**Density of states near the Fermi level, surface energy and mean nearest-neighbour distance across a set of films with (110) faces that contain nitrogen**

For 8 films with (110) faces that contain nitrogen, the table gives density of states near the Fermi level, surface energy and mean nearest-neighbour distance as calculated with PBEsol in Quantum ESPRESSO.

```
crystal       crystal structure   film  DOS within 0.2 eV of the Fermi level (states/eV per atom)  surface energy (J/m²)  mean nearest-neighbour distance (Å)
Ti2CN(110)               P4/mmm  8.5 Å                                                       0.24                    1.6                                 2.06
ZrCrN2(110)              P4/mmm  4.4 Å                                                       0.46                    1.3                                 2.04
ZrTi3N4(110)             P4/mmm  4.3 Å                                                       0.46                    1.5                                 2.08
Ta2N(110)              I4_1/amd  4.6 Å                                                       0.82                    3.2                                 2.02
ZrN(110)              rock salt  9.6 Å                                                       0.35                    2.8                                 2.20
TiNbCN(110)              P4/mmm  4.3 Å                                                       0.41                    1.7                                 2.08
WMoN(110)                  Imma  4.5 Å                                                       0.94                    3.1                                 1.98
ZrNbCN(110)              P4/mmm  4.5 Å                                                       0.44                    1.7                                 2.14
```

- Of the crystals in the table, ZrN(110) has the largest mean nearest-neighbour distance, 2.20 Å, and WMoN(110) the smallest mean nearest-neighbour distance, 1.98 Å.
- The mean nearest-neighbour distance and the density of states near the Fermi level tend to move in opposite directions: a crystal whose mean nearest-neighbour distance is larger usually has a lower density of states near the Fermi level.
- ZrNbCN(110) runs against this: its mean nearest-neighbour distance is larger than that of Ti2CN(110) (2.14 Å against 2.06 Å), yet its density of states near the Fermi level, 0.44 states/eV per atom, is higher than the 0.24 states/eV per atom of Ti2CN(110).